### A table of films that contain lead with their ionisation energy and minimum direct gap

In this exercise we examine 14 films that contain lead. The table reports their ionisation energy and minimum direct gap, each calculated with r2SCAN as implemented in VASP 6.6.1.

| crystal | crystal structure | film | ionisation energy (eV) | minimum direct gap (eV) |
|---|---|---|---|---|
| HgPbS2(11-20) | R3m | 8.2 Å | 5.37 | 1.88 |
| MgPbTeSe(11-20) | R3m | 8.5 Å | 5.26 | 2.08 |
| PbSe(001) | rock salt | 15.4 Å | 4.59 | 1.03 |
| PbF2(001) | Pnma | 11.5 Å | 6.60 | 5.14 |
| CdSnPbTe3(11-20) | P3m1 | 8.8 Å | 4.85 | 1.11 |
| Pb4Te3S(100) | C2/m | 7.3 Å | 5.19 | 0.57 |
| CdPbAsP(010) | Cc | 8.6 Å | 5.16 | 0.66 |
| PbO2(010) | Pbcn | 14.8 Å | 7.59 | 0.47 |
| PbSbS2Br(100) | C2/m | 20.5 Å | 5.21 | 0.90 |
| RbPb2AsBr2(11-20) | P-6m2 | 8.6 Å | 4.21 | 1.14 |
| TlPbI3(110) | Cmcm | 17.5 Å | 6.20 | 2.72 |
| Ca2PbO4(010) | Pbam | 4.9 Å | 5.17 | 2.27 |
| CdPbTeS(11-20) | R3m | 8.4 Å | 5.09 | 1.94 |
| PbSe2(100) | I4/mcm | 12.8 Å | 4.93 | 0.72 |

No clear tendency links the ionisation energy with the minimum direct gap in this set of crystals. The largest minimum direct gap in the table belongs to PbF2(001) (5.14 eV), the smallest to PbO2(010) (0.47 eV).